In this section we turn to 10 crystals of space group C222 that contain nickel, whose density, lattice parameter a and formation energy were calculated with MACE-MPA-0 using MACE 0.3.16 and are set out in the table below. Unlike the other columns, the mean atomic mass requires no calculation of this kind, since it is fixed by the formula alone.

| crystal | mean atomic mass (u) | density (g/cm³) | a (Å) | formation energy (eV/atom) |
|---|---|---|---|---|
| MnFe2Ni5 | 57.51 | 8.33 | 5.02 | −0.04 |
| Al8NiCuIr2 | 60.21 | 6.60 | 5.15 | −0.53 |
| Mg4CoNi | 35.81 | 3.44 | 5.17 | −0.05 |
| Al8NiAgIr2 | 63.90 | 6.74 | 5.28 | −0.44 |
| ZrHfCo2Ni2Si4 | 61.73 | 7.54 | 5.29 | −0.78 |
| Ta4Al11Ni | 67.46 | 7.36 | 5.34 | −0.32 |
| In8NiAu | 117.42 | 8.00 | 6.42 | −0.08 |
| NiPdSn8 | 111.48 | 7.73 | 6.43 | −0.18 |
| NiAuSn8 | 120.53 | 8.10 | 6.55 | −0.09 |
| NiSn8Sb | 113.01 | 7.15 | 6.70 | −0.01 |

The mean atomic mass broadly follows the lattice parameter a, so that crystals whose lattice parameter a is larger tend to have a mean atomic mass that is higher too. Compare Mg4CoNi and MnFe2Ni5. Although the lattice parameter a of Mg4CoNi is larger (5.17 Å against 5.02 Å), its mean atomic mass (35.81 u) is lower than the 57.51 u of MnFe2Ni5.